For 7 point defects in crystals that contain selenium, we calculated the density of states near the Fermi level and maximum atomic spin moment with PBEsol, using the unnamed plane-wave code, and gathered the results in the table.

```
crystal   crystal structure                             defect  DOS within 0.4 eV of the Fermi level (states/eV per atom)  max. spin moment of an atom (μB)
Fe2SeO                 Cmmm         Cl-doped, cell of 32 atoms                                                       0.96                               2.7
MnSe2                  Pa-3       Mn vacancy, cell of 23 atoms                                                       0.66                               1.3
VSe2                      –  Al-doped, sheet, cell of 36 atoms                                                       0.57                               0.8
MnCdSeS                 R3m        S vacancy, cell of 31 atoms                                                       0.27                               4.2
ZrVSe4                   Pc   V interstitial, cell of 25 atoms                                                       0.43                               1.8
Nb3ReSe8                  –  Bi-doped, sheet, cell of 36 atoms                                                       0.37                               0.2
ThMnSe3                Cmcm                            8.33% P                                                       0.40                               3.8
```

No crystal in the table exceeds the density of states near the Fermi level of Cl-doped Fe2SeO, at 0.96 states/eV per atom, and none falls below that of the S vacancy in MnCdSeS, at 0.27 states/eV per atom. Sorting the crystals by maximum atomic spin moment does not bring any clear order to their densities of states near the Fermi level.